This table holds calculated mean nearest-neighbour distance and minimum direct gap for 9 crystals that contain gallium. The calculations used revPBE as implemented in SIESTA. The mean atomic mass is not a calculated result. It follows from the formula.

```
crystal    structure  mean nearest-neighbour distance (Å)  mean atomic mass (u)  minimum direct gap (eV)
Ga2O3           R-3c                                 1.97                  37.5                    2.302
AlGa5N6           Cm                                 1.96                  38.3                    2.035
Sc3GaN4        P-43m                                 2.08                  32.6                    1.964
AlGa2AsP2       Imm2                                 2.43                  50.5                    1.421
Y3GaN4          P3m1                                 2.18                  49.1                    1.219
GaB2As3         Imm2                                 2.18                  52.7                    1.068
GaInP2         P-4m2                                 2.48                  61.6                    0.725
Ga2AsP          P3m1                                 2.45                  61.3                    0.634
AlGa5As6          Cm                                 2.52                  68.8                    0.314
```

A higher mean atomic mass mostly goes with a smaller minimum direct gap in this table. One case against the trend: for Ga2O3 the mean atomic mass is 37.5 u and the minimum direct gap is 2.302 eV, for Sc3GaN4 the mean atomic mass is 32.6 u and the minimum direct gap is 1.964 eV. The higher mean atomic mass here comes with the larger minimum direct gap. The mean minimum direct gap is 0.859 eV among the 4 crystals that contain arsenic and 1.649 eV among the others. Range of the minimum direct gap: from 0.314 eV for AlGa5As6 to 2.302 eV for Ga2O3.